# A survey of mean nearest-neighbour distance and energy above the bulk in sheets that contain selenium

Listed below are 9 sheets that contain selenium together with their mean nearest-neighbour distance and energy above the bulk, as calculated with LDA in CP2K 2026.2.

| crystal | form | mean nearest-neighbour distance (Å) | energy above the bulk (J/m²) |
|---|---|---|---|
| Ti2SeS3 | 3 layers | 2.40 | 0.35 |
| Mo3SeS5 | 2 layers | 2.40 | 0.35 |
| GaInSeS | 2 layers | 2.48 | 0.19 |
| Ga2TeSe | 2 layers | 2.48 | 0.17 |
| Sn2SeS3 | single layer | 2.57 | 0.22 |
| TiTeSe | 2 layers | 2.58 | 0.28 |
| ZrSe2 | 3 layers | 2.66 | 0.27 |
| GeSb2Se4 | single layer | 2.75 | 0.35 |
| Sc2Te2Se | single layer | 2.78 | 0.27 |

The mean nearest-neighbour distance does not follow the energy above the bulk in any recognisable way across this set.